Calculated density and formation energy for 14 crystals of space group I4_1/a are tabulated here. Method: MACE-MPA-0, program: MACE 0.3.16. The atomic mass column is taken from the formula and was not calculated.

```json
[
  {"crystal": "ZrTiO4", "mean atomic mass (u)": 33.85, "density (g/cm³)": 5.02, "formation energy (eV/atom)": -3.3386},
  {"crystal": "KIO4", "mean atomic mass (u)": 38.33, "density (g/cm³)": 3.35, "formation energy (eV/atom)": -0.9302},
  {"crystal": "SrAu2O4", "mean atomic mass (u)": 77.94, "density (g/cm³)": 8.83, "formation energy (eV/atom)": -1.2147},
  {"crystal": "TaBiO4", "mean atomic mass (u)": 75.65, "density (g/cm³)": 9.21, "formation energy (eV/atom)": -2.3816},
  {"crystal": "LaNbS4", "mean atomic mass (u)": 60.01, "density (g/cm³)": 4.03, "formation energy (eV/atom)": -1.3324},
  {"crystal": "HfSiO4", "mean atomic mass (u)": 45.10, "density (g/cm³)": 7.55, "formation energy (eV/atom)": -3.2846},
  {"crystal": "YNbO4", "mean atomic mass (u)": 40.97, "density (g/cm³)": 5.25, "formation energy (eV/atom)": -3.2681},
  {"crystal": "CaAu2O4", "mean atomic mass (u)": 71.14, "density (g/cm³)": 8.70, "formation energy (eV/atom)": -1.1942},
  {"crystal": "NbO2", "mean atomic mass (u)": 41.63, "density (g/cm³)": 5.66, "formation energy (eV/atom)": -2.6140},
  {"crystal": "HfGeO4", "mean atomic mass (u)": 52.52, "density (g/cm³)": 8.27, "formation energy (eV/atom)": -2.7752},
  {"crystal": "TaO2", "mean atomic mass (u)": 70.98, "density (g/cm³)": 9.89, "formation energy (eV/atom)": -2.7620},
  {"crystal": "ZnAg2O4", "mean atomic mass (u)": 49.30, "density (g/cm³)": 6.75, "formation energy (eV/atom)": -0.4461},
  {"crystal": "AuSn4", "mean atomic mass (u)": 134.36, "density (g/cm³)": 8.37, "formation energy (eV/atom)": -0.0573},
  {"crystal": "HfSnO4", "mean atomic mass (u)": 60.20, "density (g/cm³)": 8.59, "formation energy (eV/atom)": -2.6842}
]
```

TaO2 has the highest density (9.89 g/cm³), KIO4 the lowest (3.35 g/cm³). Where the mean atomic mass is higher, the density is higher in most cases. The comparison between AuSn4 and TaO2 breaks the pattern. The mean atomic mass is 134.36 u for AuSn4 and 70.98 u for TaO2, but the density of AuSn4, 8.37 g/cm³, is lower than the 9.89 g/cm³ found for TaO2. Although the atoms of AuSn4 are heavier than those of TaO2, each takes up 26.650 Å³ against 11.923 Å³. Since density is mean atomic mass divided by volume per atom, that is the full reason AuSn4 is less dense. LaNbS4 against HfSiO4 breaks the tendency too. The mean atomic mass of LaNbS4 is higher (60.01 u vs. 45.10 u), but its density, 4.03 g/cm³, is lower than the 7.55 g/cm³ of HfSiO4. Volume per atom: 24.698 Å³ for LaNbS4, 9.924 Å³ for HfSiO4. This alone explains why LaNbS4 is the less dense crystal even with heavier atoms, since density is mean atomic mass over volume per atom. Mean density: 4.98 g/cm³ for the 3 crystals that contain niobium, 7.68 g/cm³ for the rest. LaNbS4 (mean atomic mass 60.01 u, density 4.03 g/cm³) and HfSnO4 (mean atomic mass 60.20 u, density 8.59 g/cm³) match in mean atomic mass but not in density. Replacing one element by the next one down its group raises the density at every step: HfSiO4 7.55 g/cm³, HfGeO4 8.27 g/cm³, HfSnO4 8.59 g/cm³.